Maximum gap near the Fermi level, change in volume per atom and distance to the site's neighbours of point defects in crystals that contain silicon

The table below lists the maximum gap near the Fermi level, change in volume per atom and distance to the site's neighbours of 10 point defects in crystals that contain silicon. I calculate all values with r2SCAN in the unnamed code.

| crystal | crystal structure | defect | max. gap near the Fermi level (eV) | change in volume (%) | mean distance to neighbours (Å) |
|---|---|---|---|---|---|
| Si3N4 | P6_3/m | 8.33% Nb | 2.2 | 3.891 | 1.966 |
| SiGe3 | C2/m | Sn-doped, cell of 48 atoms | 0.5 | 1.285 | 2.580 |
| SiO2 | P4_12_12 | 12.5% Au | 2.8 | 2.382 | 1.943 |
| SiGe4 | I-4m2 | P-doped, cell of 30 atoms | 0.5 | 0.204 | 2.428 |
| BaSi2 | Pnma | Zn-doped, cell of 48 atoms | 0.8 | -0.012 | 2.711 |
| SiGeO4 | Cmmm | Al-doped, cell of 48 atoms | 4.1 | 0.941 | 1.877 |
| CdSiP2 | I-42d | Pb-doped, cell of 40 atoms | 0.7 | 1.565 | 2.799 |
| SiC | P6_3mc | 4.17% Ge | 0.7 | 3.553 | 2.146 |
| Al2SiGeO7 | Cm | 3.57% F | 2.4 | 2.121 | 1.667 |
| Si9Ge | Cm | 5.56% B | 0.6 | -4.543 | 2.065 |

Al2SiGeO7 with 3.57% F has the smallest distance to the site's neighbours, 1.667 Å, and Pb-doped CdSiP2 the largest, 2.799 Å. I see a tendency for the distance to the site's neighbours to be smaller in crystals whose maximum gap near the Fermi level is larger.

Against this tendency, Zn-doped BaSi2 has a larger maximum gap near the Fermi level than Si9Ge with 5.56% B (0.8 eV against 0.6 eV) and yet a larger distance to the site's neighbours (2.711 Å against 2.065 Å). Another exception comes from Pb-doped CdSiP2 and P-doped SiGe4. The maximum gap near the Fermi level of Pb-doped CdSiP2 is larger, at 0.7 eV compared with 0.5 eV for P-doped SiGe4, but Pb-doped CdSiP2 still shows a distance to the site's neighbours of 2.799 Å, which is larger than the 2.428 Å of P-doped SiGe4.